This entry records band gap and mean nearest-neighbour distance of 19 crystals that contain aluminium. The values were calculated with r2SCAN, using VASP 6.6.1. The mean atomic mass was derived from the formula alone.

| crystal | structure | mean atomic mass (u) | band gap (eV) | mean nearest-neighbour distance (Å) |
|---|---|---|---|---|
| Ti2AlCu | Cmmm | 46.57 | 0.000 | 2.70 |
| Al4CuPt2Ir | Cmmm | 94.23 | 0.000 | 2.60 |
| Ti2Al5Ag | P2 | 42.31 | 0.000 | 2.76 |
| La2Y2Al2O9 | P3m1 | 43.57 | 2.507 | 2.14 |
| AlTlF4 | P4/mmm | 51.23 | 4.749 | 1.98 |
| AlTl3 | P-6m2 | 160.03 | 0.000 | 3.18 |
| AlBiO3 | Imma | 56.79 | 1.944 | 2.01 |
| Al3InN4 | P-43m | 31.47 | 3.046 | 1.94 |
| AlSnTe2 | P4/mmm | 100.22 | 0.000 | 3.05 |
| Al4CuIr | Pmmn | 60.62 | 0.000 | 2.51 |
| Al2AsN | Cm | 35.72 | 1.946 | 2.08 |
| Al2AgAsSe2 | I-4m2 | 65.78 | 1.413 | 2.47 |
| AlCuSeS | Cc | 50.39 | 1.904 | 2.30 |
| Al3CoNi | P3m1 | 39.71 | 0.000 | 2.41 |
| Al4SbAsP2 | Pmm2 | 45.82 | 0.819 | 2.44 |
| AlGa4InN6 | P3 | 42.06 | 2.195 | 1.94 |
| Al3InP3N | Pmm2 | 37.84 | 1.299 | 2.24 |
| LuAlGa2Se6 | R3 | 81.52 | 0.773 | 2.52 |
| AlFe3 | Cu3Au type | 48.63 | 0.000 | 2.57 |

The 4 crystals that contain nitrogen had a mean band gap of 2.121 eV, the others one of 0.941 eV. On the whole, a larger band gap went with a smaller mean nearest-neighbour distance in this table. LuAlGa2Se6 and Al3CoNi did not fit the tendency. LuAlGa2Se6 had the larger band gap, 0.773 eV against 0.000 eV, and still the larger mean nearest-neighbour distance, 2.52 Å against 2.41 Å. Calculations of this kind do not show whether all of these crystals can be made, and some of them exist only on paper.